## Computed density, volume per atom and basal-plane Drude plasma energy for crystals of space group R-3m that contain molybdenum

The table lists density, volume per atom and basal-plane Drude plasma energy for 7 crystals of space group R-3m that contain molybdenum, calculated with PBE in VASP.

```
crystal	density (g/cm³)	volume per atom (Å³)	basal-plane Drude plasma energy (eV)
ZrMoSi2	5.781	17.47	4.20
TaMoSi2	8.445	16.37	5.01
CuMo3	9.533	15.30	7.09
IrMo	15.887	15.06	8.62
RhMo	11.109	14.86	8.63
RuMo	11.027	14.83	9.01
CoMo	9.647	13.33	7.73
```

The highest basal-plane Drude plasma energy in the table belongs to RuMo (9.01 eV), the lowest to ZrMoSi2 (4.20 eV). As a rule, the density is higher in crystals whose basal-plane Drude plasma energy is higher. The tendency does not hold for RuMo and IrMo. Despite a higher basal-plane Drude plasma energy (9.01 eV against 8.62 eV), RuMo has a lower density, 11.027 g/cm³ against 15.887 g/cm³. No monotonic trend in basal-plane Drude plasma energy down the group: CoMo 7.73 eV, RhMo 8.63 eV, IrMo 8.62 eV. Compare IrMo and RhMo: basal-plane Drude plasma energy nearly equal at 8.62 eV and 8.63 eV, density well apart at 15.887 g/cm³ and 11.109 g/cm³. Volumes from PBE tend to be a little too large, which makes densities a little too low.